Calculated minimum direct gaps of crystals that contain hydrogen

The table covers 11 crystals that contain hydrogen. Their minimum direct gaps were obtained from calculations with LDA in CP2K. The structures used here come from an earlier relaxation with PBE. No calculation is involved in the mean atomic mass. It is fixed by the formula.

```
crystal              minimum direct gap (eV)  mean atomic mass (u)
AlH3O3 (P2_12_12_1)                     5.70                  11.1
AlHO2 (Pnma)                            5.42                  15.0
ScHO2 (Pnma)                            4.54                  19.5
Sc2P3H3O9 (P6_3/m)                      4.53                  19.4
NaZnP2HO7 (P-1)                         4.32                  21.9
Na4H3F (P4/mmm)                         4.27                  14.2
GaHO2 (Pnma)                            3.18                  25.7
Rb3NaH4 (Pmmm)                          1.79                  35.4
CrHO2 (Pnma)                            1.27                  21.3
FeHO2 (C2/c)                            0.59                  22.2
FeHO2 (Pnma)                            0.50                  22.2
```

A larger minimum direct gap mostly goes with a lower mean atomic mass. ScHO2 and Na4H3F do not follow this: ScHO2 has the larger minimum direct gap (4.54 eV against 4.27 eV), but its mean atomic mass is higher (19.5 u against 14.2 u). A further exception: Rb3NaH4 has the larger minimum direct gap (1.79 eV against 0.50 eV for FeHO2 (Pnma)), yet its mean atomic mass is higher (35.4 u against 22.2 u). The minimum direct gap ranges from 0.50 eV for FeHO2 (Pnma) to 5.70 eV for AlH3O3.